Band gaps across crystals that contain oxygen

Below are 19 crystals that contain oxygen. The band gaps shown for them are LDA results from GPAW. Before these calculations, the crystal structures had been relaxed. The method for that was PBE. One column is different. The mean atomic mass comes from the formula, not from the calculations.

| crystal | band gap (eV) | mean atomic mass (u) |
|---|---|---|
| LuTaO4 (P-4m2) | 1.99 | 70 |
| BaSn2PbO6 (P4/mmm) | 0.55 | 68 |
| ZrHf3O8 (P-42m) | 4.28 | 63 |
| ZrHf3O8 (Amm2) | 4.27 | 63 |
| ZnCd3O4 (Pm-3m) | 0.00 | 58 |
| KTaO3 (R-3) | 4.37 | 54 |
| Ba2ZrTiO6 (Amm2) | 2.70 | 51 |
| La2YScO6 (P3m1) | 3.18 | 51 |
| GaInO3 (C2/m) | 1.31 | 47 |
| Sr2ZrRuO6 (P4/mmm) | 0.00 | 46 |
| TaAlO4 (P-4m2) | 2.90 | 45 |
| YScTaNbO8 (C2) | 3.31 | 45 |
| ZnO (wurtzite) | 0.65 | 41 |
| MgGaInO4 (R3m) | 1.81 | 39 |
| MgSnO3 (R-3) | 2.46 | 38 |
| Zn5BeO6 (P31m) | 1.17 | 36 |
| BaTiAl2O6 (R-3) | 3.08 | 34 |
| KAlSiO4 (P6_3) | 4.26 | 23 |
| CO2 (P6_222) | 6.00 | 15 |

The mean atomic mass and the band gap do not track each other here. Knowing one tells you little about the other.